I ran PBE calculations in CP2K 2026.2 for 17 films that contain molybdenum, and the table below gives the density of states near the Fermi level and work function that came out of them. The crystal structures themselves had been relaxed beforehand with PBEsol.

<table>
<tr><th>crystal</th><th>crystal structure</th><th>film</th><th>DOS within 0.2 eV of the Fermi level (states/eV per atom)</th><th>work function (eV)</th></tr>
<tr><td>RhMo(11-20)</td><td>WC type</td><td>5.5 Å</td><td>1.166</td><td>4.44</td></tr>
<tr><td>TaWMo(010)</td><td>Fmm2</td><td>6.8 Å</td><td>0.936</td><td>4.79</td></tr>
<tr><td>MoN(10-10)</td><td>NiAs type</td><td>7.5 Å</td><td>0.872</td><td>4.03</td></tr>
<tr><td>TiMoSi2(100)</td><td>Pmn2_1</td><td>3.9 Å</td><td>0.870</td><td>4.49</td></tr>
<tr><td>NbMo5(010)</td><td>Cmmm</td><td>8.9 Å</td><td>0.862</td><td>4.63</td></tr>
<tr><td>AgMo(010)</td><td>P2_1/m</td><td>6.1 Å</td><td>0.840</td><td>4.50</td></tr>
<tr><td>TiMoN(110)</td><td>I4_1md</td><td>7.4 Å</td><td>0.829</td><td>3.43</td></tr>
<tr><td>WMoC(11-20)</td><td>P3m1</td><td>6.1 Å</td><td>0.800</td><td>4.12</td></tr>
<tr><td>W3Mo(010)</td><td>P2_1/m</td><td>8.9 Å</td><td>0.741</td><td>4.78</td></tr>
<tr><td>TaMo4(0001)</td><td>R-3m</td><td>13.7 Å</td><td>0.709</td><td>3.45</td></tr>
<tr><td>Ta2WMo2(010)</td><td>Fmmm</td><td>9.1 Å</td><td>0.704</td><td>4.86</td></tr>
<tr><td>Ir3Mo(111)</td><td>Cu3Au type</td><td>11.1 Å</td><td>0.693</td><td>5.47</td></tr>
<tr><td>WMoN2(11-20)</td><td>P3m1</td><td>8.7 Å</td><td>0.553</td><td>4.20</td></tr>
<tr><td>TiMoN2(11-20)</td><td>P-6m2</td><td>8.5 Å</td><td>0.518</td><td>4.03</td></tr>
<tr><td>NbW2MoSi8(010)</td><td>Cmmm</td><td>7.9 Å</td><td>0.513</td><td>4.46</td></tr>
<tr><td>WMoB4(11-20)</td><td>R3m</td><td>6.0 Å</td><td>0.419</td><td>4.94</td></tr>
<tr><td>Hf2TiMoC4(010)</td><td>C2/m</td><td>6.3 Å</td><td>0.396</td><td>3.66</td></tr>
</table>

As far as this table goes, the work function shows no clear dependence on the density of states near the Fermi level.